Below are the electron affinity and ionisation energy of 7 films that contain oxygen. All values come from calculations with r2SCAN+D3(BJ)-ATM in the unnamed code. These calculations use structures that had already been relaxed with PBEsol.

| crystal | crystal structure | film | electron affinity (eV) | ionisation energy (eV) |
|---|---|---|---|---|
| Gd2O3(0001) | – | 12 Å, O at the surface | 1.9 | 6.104 |
| BaScIO2(100) | Cmcm | 9.1 Å | 3.9 | 4.478 |
| Gd2SeO2(0001) | – | 12 Å, Se at the surface | 5.4 | 6.642 |
| ZnCuO2(110) | Pmma | 7.9 Å | 4.6 | 4.682 |
| SnSiO4(001) | P-42_1m | 11.9 Å | 4.9 | 5.413 |
| TiVO4(100) | P-42_1m | 9.1 Å | 5.5 | 5.773 |
| AlAsN2O(010) | Cc | 5.8 Å | 4.2 | 6.390 |

The highest ionisation energy belongs to Gd2SeO2(0001), at 6.642 eV. The lowest ionisation energy belongs to BaScIO2(100), at 4.478 eV. Comparing the ionisation energy with the electron affinity, no clear pattern appears in these data.